This table brings together the density and mean nearest-neighbour distance of 9 crystals of two elements. The numbers come from calculations with r2SCAN in VASP. Unlike the other columns, the mean atomic mass is taken straight from the formula.

```
crystal  structure  density (g/cm³)  mean atomic mass (u)  mean nearest-neighbour distance (Å)
NbMo          Cmme            9.373                 94.43                                 2.73
Al3Pt       P4/mmm            7.522                 69.01                                 2.71
HgSe      P6_3/mmc            7.882                139.78                                 2.62
GaS         I4/mcm            3.992                 50.89                                 2.47
TiS2      P4_2/mnm            3.156                 37.33                                 2.37
Nb2C     CdI2 type            7.761                 65.94                                 2.20
TaC       P6_3/mmc           12.233                 96.48                                 2.14
Si7C            Pm            2.503                 26.08                                 2.14
SiC7          P3m1            3.418                 14.02                                 1.57
```

The density spans from 2.503 g/cm³ for Si7C up to 12.233 g/cm³ for TaC. Sorting the table by mean atomic mass shows that the density mostly increases along with it, in the sense that a higher mean atomic mass tends to go with a higher density. Not every crystal fits, though. Al3Pt has a mean atomic mass of 69.01 u against 65.94 u for Nb2C, but its density, at 7.522 g/cm³, is lower than the 7.761 g/cm³ of Nb2C. For Al3Pt the atoms are heavier than for Nb2C, yet the density is lower. The larger volume per atom explains this: 15.234 Å³ for Al3Pt against 14.109 Å³ for Nb2C.